Films with (10-10) faces and their mean nearest-neighbour distance and surface energy

For 13 films with (10-10) faces, the mean nearest-neighbour distance and surface energy were obtained from PBEsol calculations carried out with VASP 6.6.1, and the results are collected in the following table.

| crystal | crystal structure | film | mean nearest-neighbour distance (Å) | surface energy (J/m²) |
|---|---|---|---|---|
| ZnSe(10-10) | wurtzite | 10.4 Å | 2.392 | 0.4 |
| InAgO2(10-10) | R-3m | 4.7 Å | 2.036 | 1.5 |
| Sc2GaN3(10-10) | P-3m1 | 5.4 Å | 1.958 | 2.2 |
| Ti2NCl(10-10) | P-3m1 | 10.5 Å | 2.130 | 0.7 |
| CoCu(10-10) | P-3m1 | 6.5 Å | 2.410 | 2.2 |
| Al2Cu(10-10) | P-3m1 | 14.7 Å | 2.496 | 1.2 |
| IrRu(10-10) | P-3m1 | 9.4 Å | 2.607 | 3.2 |
| BN(10-10) | wurtzite | 4.4 Å | 1.418 | 0.3 |
| FeSb(10-10) | NiAs type | 6.8 Å | 2.491 | 1.4 |
| Hf(10-10) | hcp | 11.0 Å | 3.052 | 2.1 |
| NiTe(10-10) | NiAs type | 3.4 Å | 2.560 | 0.6 |
| Cu5Pt(10-10) | P-3m1 | 9.1 Å | 2.477 | 1.8 |
| FeCo(10-10) | R-3m | 3.6 Å | 2.380 | 2.7 |

The extremes of the mean nearest-neighbour distance in this set are Hf(10-10), at 3.052 Å, and BN(10-10), at 1.418 Å, the former being the largest and the latter the smallest. The surface energy and the mean nearest-neighbour distance show no evident connection across these crystals.